Crystals of space group P4/mmm that contain oxygen, calculated formation energy and net spin moment per atom

For 10 crystals of space group P4/mmm that contain oxygen, the formation energy and net spin moment per atom were computed at the PBE level in VASP and are listed here. The mean atomic mass was not a result of the calculations. It follows from the formula.

```
crystal	mean atomic mass (u)	formation energy (eV/atom)	net moment per atom (μB)
SmTiSO2	52.5	-2.505	1.1
TbY2ClO4	54.5	-3.221	0.8
Mn2AlAgO6	34.1	-1.192	0.6
TiMnZn2O6	33.0	-1.496	0.3
Ba2HfMnO6	60.4	-2.762	0.3
LaVSO2	50.8	-2.194	0.3
Sr2RuSnO6	49.1	-1.953	0.2
Sr2TiCrO6	37.1	-2.775	0.2
KLaRu2O6	47.6	-1.724	0.1
Ba2VAsO6	49.7	-2.231	0.0
```

Of the crystals in the table, Mn2AlAgO6 had the highest formation energy (-1.192 eV/atom) and TbY2ClO4 the lowest formation energy (-3.221 eV/atom). On the whole, the formation energy tended to be lower where the mean atomic mass was higher. An exception to this was found in LaVSO2 compared with Sr2TiCrO6: 50.8 u against 37.1 u for the mean atomic mass, which is higher for LaVSO2, but -2.194 eV/atom against -2.775 eV/atom for the formation energy, which is higher for LaVSO2. For the 3 crystals that contain manganese, the mean formation energy came to -1.817 eV/atom, compared with -2.372 eV/atom for the others.